In this example, 10 crystals of space group Amm2 are compared. Their band gaps were calculated with TPSS, using VASP. Before these calculations, the crystal structures had been relaxed with PBEsol. No calculation is needed for the mean atomic mass, since it follows from the formula of each crystal.

| crystal | band gap (eV) | mean atomic mass (u) |
|---|---|---|
| Ca2ZrTiO6 | 3.120 | 32 |
| Sr2ZrTiO6 | 2.884 | 41 |
| MgZnCd2O4 | 0.469 | 47 |
| Ba2ZrTiO6 | 2.840 | 51 |
| In4AsP3 | 0.482 | 78 |
| CoNi2Pd3 | 0.000 | 83 |
| Hf3NbN2 | 0.000 | 109 |
| Ge3Pb4C | 0.000 | 132 |
| AgAu2PdPt2 | 0.000 | 166 |
| AgAu2Pt3 | 0.000 | 181 |

When the crystals are compared in pairs, the one with the higher mean atomic mass usually has the smaller band gap. Not all crystals follow the trend, as Ba2ZrTiO6 and MgZnCd2O4 show. The mean atomic mass is higher for Ba2ZrTiO6 (51 u versus 47 u), but the band gap of Ba2ZrTiO6, 2.840 eV, is larger than that of MgZnCd2O4, 0.469 eV.

The series Ca2ZrTiO6 3.120 eV, Sr2ZrTiO6 2.884 eV, Ba2ZrTiO6 2.840 eV shows what happens when one element is moved down its group of the periodic table: the band gap decreases at every step. The 3 crystals that contain zirconium have a mean band gap of 2.948 eV. For the others, a mean of 0.136 eV is found.